### Calculated surface energy and mean nearest-neighbour distance for films with (111) faces

Below are 9 films with (111) faces with their surface energy and mean nearest-neighbour distance. Each value was calculated in UPET 0.3.1 with PET-OMat-S.

```
crystal	crystal structure	film	surface energy (J/m²)	mean nearest-neighbour distance (Å)
Cr(111)	bcc	9.9 Å	3.566	2.34
Fe(111)	bcc	4.1 Å	2.742	2.32
Ta(111)	bcc	4.7 Å	2.679	2.62
Co(111)	fcc	12.2 Å	2.063	2.45
Ni3Pt(111)	Cu3Au type	10.6 Å	1.830	2.55
ScPd3(111)	Cu3Au type	6.8 Å	1.387	2.78
Pd(111)	fcc	6.8 Å	1.279	2.79
MgAg3(111)	Cu3Au type	7.1 Å	0.763	2.93
Cs2TaCl6(111)	Fm-3m	18.4 Å	0.047	2.72
```

Crystals with a higher surface energy mostly have a smaller mean nearest-neighbour distance. There are exceptions. Pd(111) is an exception. Its surface energy is higher than that of Cs2TaCl6(111) (1.279 J/m² against 0.047 J/m²). Yet its mean nearest-neighbour distance is larger: 2.79 Å against 2.72 Å. MgAg3(111) has the largest mean nearest-neighbour distance in the table, 2.93 Å. Fe(111) has the smallest mean nearest-neighbour distance, 2.32 Å.